Point defects in crystals that contain cadmium: calculated change in volume per atom, distance to the site's neighbours and maximum gap near the Fermi level

Collected here are the change in volume per atom, distance to the site's neighbours and maximum gap near the Fermi level of 14 point defects in crystals that contain cadmium. None of the values is taken from experiment, since each was obtained in an r2SCAN calculation with the unnamed plane-wave code.

```
crystal,crystal structure,defect,change in volume (%),mean distance to neighbours (Å),max. gap near the Fermi level (eV)
CdCN2,R-3m,6.25% Ga,-1.3,2.1046,2.490
BeCd3S4,P-43m,"Se-doped, cell of 32 atoms",0.9,2.2880,2.056
In2CdO4,spinel,12.5% Ga,-2.4,2.0333,1.571
CdPtF6,R-3,"In-doped, cell of 32 atoms",0.7,2.0988,1.517
CdSiP2,I-42d,10% B,-2.1,2.0244,1.504
CdSnO3,Pnma,12.5% Bi,2.1,2.1828,1.150
CdSbS2Br,C2/m,25% Se,-0.2,2.7030,1.102
BeCdGe2P4,I-4,"Pb-doped, cell of 40 atoms",1.7,2.6004,1.044
Mg2CdHgTe4,P3m1,"In-doped, cell of 32 atoms",1.1,2.9146,0.929
ScInCdO4,R3m,"Pb-doped, cell of 28 atoms",2.1,2.3527,0.831
Cd2SnO4,Pbam,"Ga-doped, cell of 28 atoms",-0.2,2.1764,0.820
ZnCdTeSe,Cm,16.7% Al,1.7,2.6038,0.708
CdSe,wurtzite,"Te-doped, cell of 36 atoms",1.8,2.9663,0.575
Cd2Sn2AsP3,C2,8.33% Se,1.6,2.7264,0.429
```

On the whole, the maximum gap near the Fermi level is smaller where the distance to the site's neighbours is larger, even if not every pair of crystals follows this pattern. Not all crystals follow the trend, as CdSbS2Br with 25% Se and Ga-doped Cd2SnO4 show. The distance to the site's neighbours is larger for CdSbS2Br with 25% Se (2.7030 Å versus 2.1764 Å), but the maximum gap near the Fermi level of CdSbS2Br with 25% Se, 1.102 eV, is larger than that of Ga-doped Cd2SnO4, 0.820 eV. The calculated distance to the site's neighbours reaches its largest value for Te-doped CdSe, namely 2.9663 Å, and its smallest for CdSiP2 with 10% B, namely 2.0244 Å. Splitting the table into the 4 crystals that contain oxygen and the rest, we obtain mean distance to the site's neighbours values of 2.1863 Å and 2.5030 Å, respectively. With distance to the site's neighbours values of 2.1046 Å and 2.0988 Å, CdCN2 with 6.25% Ga and In-doped CdPtF6 are nearly equal in this respect, while their maximum gap near the Fermi level values, 2.490 eV and 1.517 eV, are clearly apart.